Calculated values only: mean nearest-neighbour distance and transverse speed of sound of 16 crystals of two elements, obtained with LAMMPS 22 Jul 2025 at the Tersoff level.

```
crystal,mean nearest-neighbour distance (Å),transverse speed of sound (km/s)
SiGe (P-6m2),2.3758,3.76
SiGe9 (R3m),2.4327,3.38
SiGe (Pm),2.3809,3.78
Si13Ge (R3m),2.3544,4.51
Si7Ge3 (R3m),2.3693,4.03
Si9Ge (Cm),2.3557,4.45
GaAs (zinc blende),2.4477,2.69
Si9Ge (Imm2),2.3557,4.45
SiGe (Pmm2),2.3817,3.77
SiGe7 (P-43m),2.4246,3.40
SiGe (Cm),2.3791,3.77
Si11Ge (C2),2.3556,4.49
SiGe (Pmma),2.3824,3.77
SiGe11 (Cm),2.4324,3.36
Si5Ge3 (Amm2),2.3729,3.52
Si5Ge9 (R3m),2.4021,3.62
```

Of all entries, Si13Ge has the highest transverse speed of sound (4.51 km/s) and GaAs the lowest (2.69 km/s). The transverse speed of sound mostly runs against the mean nearest-neighbour distance here, with some exceptions. SiGe (Pmm2) and Si5Ge3 go against this: SiGe (Pmm2) has the larger mean nearest-neighbour distance (2.3817 Å against 2.3729 Å), yet its transverse speed of sound is higher, 3.77 km/s against 3.52 km/s.